This entry records the maximum atomic spin moment and gap between filled and empty levels of 18 point defects in crystals that contain oxygen. The values came from rSCAN calculations run in VASP. Before these runs, the structures had been relaxed using r2SCAN.

| crystal | crystal structure | defect | max. spin moment of an atom (μB) | gap between filled and empty levels (eV) |
|---|---|---|---|---|
| MgO2 | Pa-3 | Br-doped, cell of 48 atoms | 0.527 | 1.95 |
| Ge3SnO8 | P2 | Ge vacancy (site 1 of 3), cell of 23 atoms | 0.641 | 0.73 |
| SnO2 | P4_2/mnm | Mo-doped, cell of 24 atoms | 1.671 | 0.00 |
| Si3SnO8 | Cmmm | Si vacancy (site 1 of 2), cell of 23 atoms | 0.543 | 0.00 |
| Y2Si2O7 | C2/m | Sr-doped, cell of 33 atoms | 0.231 | 0.04 |
| Al2SiO5 | P-1 | V-doped, cell of 32 atoms | 0.937 | 0.53 |
| SiO2 | P6_322 | Sb-doped, cell of 36 atoms | 0.254 | 0.99 |
| AlIn3O6 | R3 | Hg-doped, cell of 40 atoms | 0.113 | 0.00 |
| LiTaO3 | R3c | Pd-doped, cell of 40 atoms | 0.779 | 0.00 |
| WMoO6 | P4cc | N-doped, cell of 32 atoms | 0.541 | 0.00 |
| ScAl2GaO6 | Imm2 | P-doped, cell of 40 atoms | 0.306 | 1.08 |
| WSnO5 | C2 | Bi-doped, cell of 28 atoms | 0.220 | 0.00 |
| NbVMoO8 | Cm | 6.25% F | 0.876 | 0.58 |
| Ca4As2O | I4/mmm | 10% Sn | 0.380 | 0.09 |
| Na3LiAl4O8 | C2 | Al vacancy (site 1 of 3), cell of 31 atoms | 0.619 | 0.19 |
| LiO | P6_3/mmc | 2.78% As | 0.322 | 0.00 |
| YV2InO8 | I-4 | V vacancy (site 2 of 2), cell of 23 atoms | 0.902 | 0.00 |
| Mg2SiO4 | P-3m1 | Ga-doped, cell of 42 atoms | 0.188 | 0.06 |

The maximum atomic spin moment and the gap between filled and empty levels did not follow each other in any clear way here.